## Crystals that contain tin: c-axis Drude plasma energy and mean nearest-neighbour distance

I calculated the c-axis Drude plasma energy and mean nearest-neighbour distance of 10 crystals that contain tin with PBE, using VASP, and collected the results in the table below.

| crystal | structure | c-axis Drude plasma energy (eV) | mean nearest-neighbour distance (Å) |
|---|---|---|---|
| SnPb | P4/nmm | 8.66 | 3.428 |
| AgAuSn2 | P-3m1 | 5.92 | 2.857 |
| CoNiSn2 | P4/mmm | 4.65 | 2.746 |
| Ni3AuSn2 | P-3m1 | 4.61 | 2.626 |
| NiAuSnBi | P3m1 | 4.90 | 2.693 |
| AuPd3SnBi | P3m1 | 5.33 | 2.810 |
| NiAgSn2 | P-3m1 | 4.68 | 2.666 |
| AgSn2 | R-3m | 8.47 | 3.063 |
| InAuPd3Sn | P3m1 | 5.81 | 2.751 |
| LaSn2Pb | P4/mmm | 6.36 | 3.444 |

Of all the crystals here, SnPb has the highest c-axis Drude plasma energy (8.66 eV) and Ni3AuSn2 the lowest c-axis Drude plasma energy (4.61 eV). Most crystals with a larger mean nearest-neighbour distance also come out with a higher c-axis Drude plasma energy. CoNiSn2 has a larger mean nearest-neighbour distance than NiAuSnBi (2.746 Å against 2.693 Å), yet its c-axis Drude plasma energy is lower (4.65 eV against 4.90 eV). SnPb and LaSn2Pb show how far apart the c-axis Drude plasma energy can be at nearly equal mean nearest-neighbour distance: 3.428 Å and 3.444 Å for the mean nearest-neighbour distance, 8.66 eV and 6.36 eV for the c-axis Drude plasma energy.